Each row of the table is one of 13 films that contain lead, with its electron affinity and minimum direct gap as obtained from LDA calculations in CP2K.

```json
[
  {"crystal": "SnPbTeS(11-20)", "crystal structure": "R3m", "film": "4.3 Å", "electron affinity (eV)": 3.816, "minimum direct gap (eV)": 1.3},
  {"crystal": "Sn2PbSe3(001)", "crystal structure": "–", "film": "9 Å, Sn at the surface", "electron affinity (eV)": 4.323, "minimum direct gap (eV)": 0.3},
  {"crystal": "PbSnS2(110)", "crystal structure": "P4/mmm", "film": "11.8 Å", "electron affinity (eV)": 3.563, "minimum direct gap (eV)": 0.9},
  {"crystal": "CdPbSeS(11-20)", "crystal structure": "R3m", "film": "8.0 Å", "electron affinity (eV)": 3.684, "minimum direct gap (eV)": 1.8},
  {"crystal": "Ge2PbSe3(001)", "crystal structure": "–", "film": "9 Å, Ge at the surface", "electron affinity (eV)": 4.787, "minimum direct gap (eV)": 0.6},
  {"crystal": "Pb5SeS4(110)", "crystal structure": "I4/mmm", "film": "8.8 Å", "electron affinity (eV)": 3.891, "minimum direct gap (eV)": 0.7},
  {"crystal": "Pb2SeS(11-20)", "crystal structure": "R3m", "film": "8.4 Å", "electron affinity (eV)": 3.787, "minimum direct gap (eV)": 1.1},
  {"crystal": "Ge3Pb2Te5(11-20)", "crystal structure": "–", "film": "10 Å, Pb at the surface", "electron affinity (eV)": 4.130, "minimum direct gap (eV)": 0.3},
  {"crystal": "SnPb4Se5(010)", "crystal structure": "R-3m", "film": "4.3 Å", "electron affinity (eV)": 3.658, "minimum direct gap (eV)": 1.2},
  {"crystal": "SiGe2Pb(11-20)", "crystal structure": "P3m1", "film": "8.3 Å", "electron affinity (eV)": 4.442, "minimum direct gap (eV)": 0.7},
  {"crystal": "Pb3SeS2(11-20)", "crystal structure": "P-3m1", "film": "8.4 Å", "electron affinity (eV)": 3.744, "minimum direct gap (eV)": 1.1},
  {"crystal": "PbSe(001)", "crystal structure": "–", "film": "9 Å, Pb at the surface", "electron affinity (eV)": 4.042, "minimum direct gap (eV)": 0.7},
  {"crystal": "SnPbTeSe(11-20)", "crystal structure": "R3m", "film": "8.8 Å", "electron affinity (eV)": 4.136, "minimum direct gap (eV)": 0.8}
]
```

The 6 crystals that contain sulfur have a mean minimum direct gap of 1.2 eV, against 0.7 eV for the rest. As a general tendency, the electron affinity and the minimum direct gap move in opposite directions: crystals whose electron affinity is larger usually have a smaller minimum direct gap. PbSnS2(110) and SnPbTeS(11-20) are one counterexample. The electron affinity of SnPbTeS(11-20) (3.816 eV) is larger than that of PbSnS2(110) (3.563 eV), but the minimum direct gap of SnPbTeS(11-20) (1.3 eV) is larger than that of PbSnS2(110) (0.9 eV). Likewise, SiGe2Pb(11-20) has a larger electron affinity than Ge3Pb2Te5(11-20) (4.442 eV and 4.130 eV), while its minimum direct gap is larger than that of Ge3Pb2Te5(11-20) (0.7 eV and 0.3 eV).